**A table of films with (100) faces and their ionisation energy and minimum direct gap**

The table lists 10 films with (100) faces. For each one it gives the ionisation energy and minimum direct gap. All values were calculated with r2SCAN in GPAW 26.7.0.

| crystal | crystal structure | film | ionisation energy (eV) | minimum direct gap (eV) |
|---|---|---|---|---|
| KMgBi(100) | P4/nmm | 12.2 Å | 3.67 | 0.844 |
| AlGa4Sb5(100) | Imm2 | 8.8 Å | 4.85 | 0.920 |
| Al2CuAsSe2(100) | I-4m2 | 3.9 Å | 4.90 | 1.210 |
| NaHS(100) | P2_1/m | 11.3 Å | 5.16 | 3.608 |
| Hg3Te2Se(100) | I-4m2 | 9.0 Å | 5.24 | 0.848 |
| Al2GaSb2As(100) | Imm2 | 4.3 Å | 5.46 | 1.948 |
| AlInP2(100) | Pmn2_1 | 6.0 Å | 5.74 | 1.711 |
| HfO2(100) | C2/m | 12.6 Å | 5.91 | 4.221 |
| GeSnO4(100) | I-4m2 | 5.9 Å | 6.60 | 2.061 |
| SiO2(100) | I4_1/amd | 3.5 Å | 8.41 | 6.159 |

At the top for minimum direct gap stands SiO2(100), with 6.159 eV. At the bottom stands KMgBi(100), with 0.844 eV. As a rule, the minimum direct gap goes up with the ionisation energy. It is a tendency, not a law. AlInP2(100) and NaHS(100) go against the trend. The ionisation energy is 5.74 eV for AlInP2(100) and 5.16 eV for NaHS(100). But the minimum direct gap is 1.711 eV for AlInP2(100) and 3.608 eV for NaHS(100), so it is smaller for AlInP2(100).